# Rhodium-doped crystals and their calculated distance to the site's neighbours and change in volume per atom

The table lists the distance to the site's neighbours and change in volume per atom of 17 rhodium-doped crystals, calculated with r2SCAN in the unnamed code.

| crystal | crystal structure | defect | mean distance to neighbours (Å) | change in volume (%) |
|---|---|---|---|---|
| WO3 | P4/ncc | Rh-doped, cell of 32 atoms | 1.8799 | −0.96 |
| Cu | fcc | Rh-doped, cell of 27 atoms | 2.5596 | 1.11 |
| LiNbO3 | R3c | Rh-doped, cell of 70 atoms | 2.2582 | 0.98 |
| ZnTe | zinc blende | Rh-doped, cell of 32 atoms | 2.6421 | −0.09 |
| LiLa2FeO6 | R-3 | Rh-doped, cell of 40 atoms | 1.9391 | 1.73 |
| TaC | rock salt | Rh-doped, cell of 32 atoms | 2.2357 | −0.21 |
| WSi2 | I4/mmm | Rh-doped, cell of 48 atoms | 2.6173 | 0.59 |
| GaFe2AgTe4 | I-42m | Rh-doped, cell of 32 atoms | 2.6222 | −0.43 |
| CuInS2 | I-42d | Rh-doped, cell of 32 atoms | 2.3135 | −2.26 |
| Ag | fcc | Rh-doped, cell of 27 atoms | 2.8679 | −0.87 |
| TiCo | CsCl type | Rh-doped, cell of 32 atoms | 2.6355 | 0.80 |
| SiC | P6_3mc | Rh-doped, cell of 32 atoms | 2.0045 | 1.60 |
| Ti | hcp | Rh-doped, cell of 36 atoms | 2.8689 | −0.95 |
| TiIrO4 | Cmmm | Rh-doped, cell of 24 atoms | 1.9896 | −0.31 |
| GaSb | zinc blende | Rh-doped, cell of 32 atoms | 2.5633 | −0.57 |
| MnCo2Sn | Heusler | Rh-doped, cell of 32 atoms | 2.6385 | 1.27 |
| PdSe2 | Pa-3 | Rh-doped, cell of 24 atoms | 2.5294 | −1.04 |

The change in volume per atom of Rh-doped LiLa2FeO6, 1.73 %, is the largest change in volume per atom in the set. At the other end lies Rh-doped CuInS2, with −2.26 %. No clear relation between distance to the site's neighbours and change in volume per atom is apparent in this table. Although the distance to the site's neighbours of Rh-doped SiC (2.0045 Å) is close to that of Rh-doped TiIrO4 (1.9896 Å), the change in volume per atom is 1.60 % for Rh-doped SiC and −0.31 % for Rh-doped TiIrO4.